### Maximum gap near the Fermi level and maximum atomic spin moment across point defects in crystals that contain silicon

Here are 14 point defects in crystals that contain silicon with their maximum gap near the Fermi level and maximum atomic spin moment. These values come from PBE0@PBE calculations run in GPAW 26.7.0. Before these calculations, the structures had been relaxed with a different method, r2SCAN.

```
crystal    crystal structure                                      defect  max. gap near the Fermi level (eV)  max. spin moment of an atom (μB)
La2Si2O7              P2_1/m                  Cl-doped, cell of 44 atoms                                 5.8                              0.13
Si2GeO6                   C2                                      25% Ga                                 5.4                              0.14
Si2GeN4                   Pm                  Sb-doped, cell of 28 atoms                                 2.1                              0.17
SiO2                P4_12_12                                      25% Sb                                 3.3                              0.20
Si2N2O                Cmc2_1                  Sb-doped, cell of 30 atoms                                 2.3                              0.20
Cs2SiF6                Fm-3m                 F vacancy, cell of 35 atoms                                 6.0                              0.22
Si5GeN8                   Pm                   C-doped, cell of 28 atoms                                 3.1                              0.23
SiGe5N8                   Pm                   C-doped, cell of 28 atoms                                 2.6                              0.24
Mg2SiO4                P-3m1                   F-doped, cell of 42 atoms                                 3.6                              0.30
SnSiO4                  Cmmm                                       25% N                                 3.5                              0.31
SiGeO4                C222_1                   P-doped, cell of 24 atoms                                 3.4                              0.32
YTaSi2O8                 I-4  Si vacancy (site 1 of 2), cell of 23 atoms                                 2.7                              0.43
Li2SiO3               Cmc2_1                Si vacancy, cell of 35 atoms                                 3.9                              0.56
Hf2SiGeO8                I-4                  Ta-doped, cell of 24 atoms                                 3.8                              0.72
```

The maximum gap near the Fermi level ranges from 2.1 eV for Sb-doped Si2GeN4 up to 6.0 eV for the F vacancy in Cs2SiF6. There is no clear trend linking maximum atomic spin moment and maximum gap near the Fermi level among the entries here. Splitting the table helps here: 4 crystals contain nitrogen, with a mean maximum gap near the Fermi level of 2.5 eV, while the others average 4.1 eV.